Below are 7 films with (111) faces that contain tellurium. For each, the table gives electron affinity, band gap and mean nearest-neighbour distance as calculated with PBE in VASP.

| crystal | crystal structure | film | electron affinity (eV) | band gap (eV) | mean nearest-neighbour distance (Å) |
|---|---|---|---|---|---|
| TeS3(111) | Im-3m | 9.6 Å | 5.332 | 0.2 | 2.3972 |
| MgTe2(111) | Pa-3 | 12.3 Å | 4.849 | 0.7 | 2.8274 |
| Li4Cu2Te3(111) | – | 11 Å, Cu at the surface | 4.052 | 0.9 | 2.7407 |
| Na2Li4Te3(111) | – | 11 Å, Na at the surface | 1.133 | 1.6 | 2.8476 |
| Li4In2Te3(111) | – | 11 Å, In at the surface | 2.752 | 1.7 | 2.9158 |
| Cs2TeCl6(111) | Fm-3m | 12.5 Å | 3.347 | 2.8 | 2.8280 |
| Li2Te(111) | – | 11 Å, Li at the surface | 1.746 | 2.8 | 2.7766 |

A larger band gap mostly goes with a smaller electron affinity in this table. An example that breaks the trend is Cs2TeCl6(111), whose band gap of 2.8 eV is larger than the 1.6 eV of Na2Li4Te3(111), but whose electron affinity of 3.347 eV is larger than the 1.133 eV of Na2Li4Te3(111).